# Density and bulk modulus of crystals of space group C2/m

PET-OMAD-S calculations in UPET 0.3.1 supplied the density and bulk modulus of the 18 crystals of space group C2/m in the following table.

| crystal | density (g/cm³) | bulk modulus (GPa) |
|---|---|---|
| CsYAl8 | 3.3 | 54.23 |
| TiNbAl6 | 4.0 | 107.20 |
| V2ZnCdO7 | 4.6 | 94.22 |
| AlGaO3 | 4.8 | 172.45 |
| YScN2 | 5.3 | 170.62 |
| MgSb2O6 | 5.4 | 97.74 |
| Ge4C | 5.6 | 92.10 |
| Sc3Ga2InN6 | 6.0 | 191.61 |
| YSc3In2N6 | 6.1 | 185.02 |
| Ru3WO8 | 8.0 | 261.64 |
| Pt2RhTe6 | 9.6 | 63.41 |
| Hf4ZnGa6Ag | 10.9 | 119.59 |
| WSiGe | 11.1 | 199.05 |
| AgAuPd6Sn4 | 11.6 | 137.16 |
| Hf2Ta5N7 | 15.1 | 289.83 |
| Hf2W5N7 | 15.6 | 305.26 |
| NbW6 | 17.8 | 272.23 |
| AgAuPt2 | 18.3 | 198.61 |

Sorting the table by density shows the bulk modulus increasing for the most part. Pt2RhTe6 and AlGaO3 do not fit the pattern. With 9.6 g/cm³, Pt2RhTe6 has a higher density than AlGaO3 with 4.8 g/cm³, yet the bulk modulus of Pt2RhTe6 (63.41 GPa) is lower than that of AlGaO3 (172.45 GPa). Another exception is found for Hf4ZnGa6Ag and Sc3Ga2InN6. The density of Hf4ZnGa6Ag (10.9 g/cm³) is higher than that of Sc3Ga2InN6 (6.0 g/cm³), whereas the bulk modulus of Hf4ZnGa6Ag, at 119.59 GPa, is lower than the 191.61 GPa obtained for Sc3Ga2InN6. Of the crystals in the table, Hf2W5N7 has the highest bulk modulus, at 305.26 GPa, and CsYAl8 the lowest, at 54.23 GPa. For the 4 crystals that contain tungsten, the mean bulk modulus comes to 259.55 GPa. The remaining crystals average 140.99 GPa.

Whether all of these crystals can actually be made is not established by calculations of this kind, and some exist only as theoretical structures.